### Point defects in crystals that contain oxygen, calculated gap between filled and empty levels and maximum atomic spin moment

The table lists gap between filled and empty levels and maximum atomic spin moment for 9 point defects in crystals that contain oxygen. All values were calculated with HSE06+D3(BJ)-ATM in the unnamed code. Structures were taken from an earlier relaxation with PBEsol.

```
crystal       crystal structure                                                                  defect  gap between filled and empty levels (eV)  max. spin moment of an atom (μB)
MgZnO2                     R-3m  Zn vacancy, −1.5% biaxial strain in the (0001) plane, cell of 27 atoms                                     0.000                              0.20
TiSi2O6                      C2                                              Ga-doped, cell of 36 atoms                                     0.000                              0.16
ZnO                   rock salt                                            Zn vacancy, cell of 53 atoms                                     0.000                              0.15
MgZn4Cd3O8                   Cm                              Zn vacancy (site 1 of 3), cell of 31 atoms                                     0.177                              0.51
Sc2Zn2GaInO8                 Cm                              Sc vacancy (site 2 of 2), cell of 27 atoms                                     0.421                              0.46
Si2CO6                       C2                                                                   25% B                                     0.749                              0.23
SnO2                       Pbca                                            Sn vacancy, cell of 47 atoms                                     0.757                              0.75
TaVAl2O8                     Cm                               O vacancy (site 7 of 8), cell of 35 atoms                                     1.223                              0.75
HfSiO4                     Cmmm                                                                 6.25% P                                     1.748                              0.29
```

The gap between filled and empty levels and the maximum atomic spin moment tend to increase together in this table. Compare Si2CO6 with 25% B with the Zn vacancy in MgZn4Cd3O8. The gap between filled and empty levels is 0.749 eV for Si2CO6 with 25% B and 0.177 eV for the Zn vacancy in MgZn4Cd3O8. The maximum atomic spin moment is 0.23 μB for Si2CO6 with 25% B and 0.51 μB for the Zn vacancy in MgZn4Cd3O8, so Si2CO6 with 25% B has the smaller maximum atomic spin moment despite its larger gap between filled and empty levels. With 0.749 eV and 0.757 eV, the gaps between filled and empty levels of Si2CO6 with 25% B and the Sn vacancy in SnO2 nearly match. Their maximum atomic spin moments, 0.23 μB and 0.75 μB, do not. Splitting the table, the 4 crystals that contain zinc average 0.149 eV in gap between filled and empty levels. The others average 0.895 eV.